The table below lists the Poisson's ratio, elastic constant C44, Debye temperature and c-axis lattice thermal conductivity at 300 K of 10 crystals that contain phosphorus, calculated with PET-OMAD-S in UPET. Whether each of these crystals can be made is not something this type of calculation can establish, and some exist only on paper.

```
crystal      structure  Poisson's ratio  C44 (GPa)  elastic Debye temperature (K)  c-axis lattice thermal conductivity at 300 K (W/(m K))
YPO4          I4_1/amd             0.30      72.06                          569.3                                                   21.43
AlGa2InP4        P-4m2             0.28      49.51                          372.6                                                   20.84
Al2GaAs2P        I-4m2             0.27      50.03                          372.7                                                   19.16
BPS4               I-4             0.21      35.55                          436.3                                                   17.03
Al6SbAs4P         P3m1             0.29      28.56                          347.6                                                   14.22
Ga2In4As3P3       P3m1             0.29      25.61                          274.2                                                   10.60
Al6Sb2AsP3        P3m1             0.29      29.97                          359.5                                                   10.55
In2BP3           I-4m2             0.31      40.96                          348.7                                                    9.51
InPO4         I4_1/amd             0.32      67.92                          515.6                                                    8.57
SrZn2P2          P-3m1             0.23      39.34                          376.8                                                    6.19
```

Of the crystals listed, YPO4 has the highest elastic constant C44 (72.06 GPa) and Ga2In4As3P3 the lowest (25.61 GPa). As a rule, though not in every case, the elastic constant C44 is higher where the Debye temperature is higher. The tendency does not hold for BPS4 and AlGa2InP4. The Debye temperature is 436.3 K for BPS4 and 372.6 K for AlGa2InP4, while the elastic constant C44 is 35.55 GPa and 49.51 GPa respectively, so the elastic constant C44 of BPS4 is lower. The mean elastic constant C44 is 33.54 GPa among the 4 crystals that contain arsenic and 50.89 GPa among the rest.